# Calculated band gaps of crystals that contain cadmium

Using Elk 10.4.9, we computed the band gaps of 10 crystals that contain cadmium at the PBEsol level. The results are listed in the table. All calculations were performed on structures that had previously been relaxed with PBE. The mean atomic mass is determined by the composition and is therefore not an outcome of the calculations.

| crystal | mean atomic mass (u) | band gap (eV) |
|---|---|---|
| Cd2SnSe3 (P-3m1) | 96.74 | 0.0 |
| Cd4SeS3 (P3m1) | 78.10 | 0.6 |
| InCd3 (Cu3Au type) | 113.01 | 0.0 |
| CdS (P6_3mc) | 72.23 | 0.9 |
| CsCdCl3 (cubic perovskite) | 70.33 | 1.6 |
| ZnCdTeSe (Pmm2) | 96.09 | 0.4 |
| CdTe (zinc blende) | 120.00 | 0.5 |
| CdHgTeS (P3m1) | 118.16 | 0.0 |
| KCdCl3 (cubic perovskite) | 51.57 | 1.6 |
| Cd2TeS (P-4m2) | 96.12 | 0.3 |

For the majority of entries, a crystal whose band gap is larger than that of another has a lower mean atomic mass. This trend is not without exceptions. CdTe has a larger band gap than Cd2SnSe3 (0.5 eV against 0.0 eV), yet its mean atomic mass is higher (120.00 u against 96.74 u).